Listed below are 15 crystals that contain molybdenum together with their mean nearest-neighbour distance and formation energy. These quantities were computed at the optB88-vdW level, and CP2K was used for all calculations.

```
crystal            mean nearest-neighbour distance (Å)  formation energy (eV/atom)
Ti3Mo2 (R-3m)                                     2.66                       -0.15
ReMo3Te8 (Pmm2)                                   2.75                       -0.05
MoTeSe (P3m1)                                     2.64                       -0.22
NbWMo2S8 (P-6m2)                                  2.44                       -1.15
ReMo3Se8 (Pmm2)                                   2.55                       -0.51
TiWMo2S8 (Pmm2)                                   2.42                       -1.16
WMoSi3Ge (Cm)                                     2.62                       -0.08
TiWMo2Se8 (Pmm2)                                  2.56                       -0.70
TaNbMo (P3m1)                                     2.79                       -0.09
W2MoSi6 (C222)                                    2.58                       -0.11
ReMoS4 (R3m)                                      2.42                       -0.76
Mo4TeSe4S3 (P3m1)                                 2.53                       -0.71
TiMo (R-3m)                                       2.67                        0.13
ReMo3S8 (Pmm2)                                    2.41                       -0.97
TaMoC2 (P4/mmm)                                   2.22                       -0.36
```

Crystals with a higher formation energy tend to have a larger mean nearest-neighbour distance as well. This tendency does not hold for TaMoC2 and NbWMo2S8. Although TaMoC2 has the higher formation energy of the two (-0.36 eV/atom against -1.15 eV/atom), its mean nearest-neighbour distance, 2.22 Å, is smaller than that of NbWMo2S8, 2.44 Å. An additional counterexample is provided by WMoSi3Ge relative to Ti3Mo2. The higher formation energy is found for WMoSi3Ge (-0.08 eV/atom, as opposed to -0.15 eV/atom), while the mean nearest-neighbour distance of WMoSi3Ge, at 2.62 Å, is smaller than that of Ti3Mo2 at 2.66 Å. The series ReMo3S8 -0.97 eV/atom, ReMo3Se8 -0.51 eV/atom, ReMo3Te8 -0.05 eV/atom differs by a single element taken from successive rows of one group, and the formation energy rises at every step.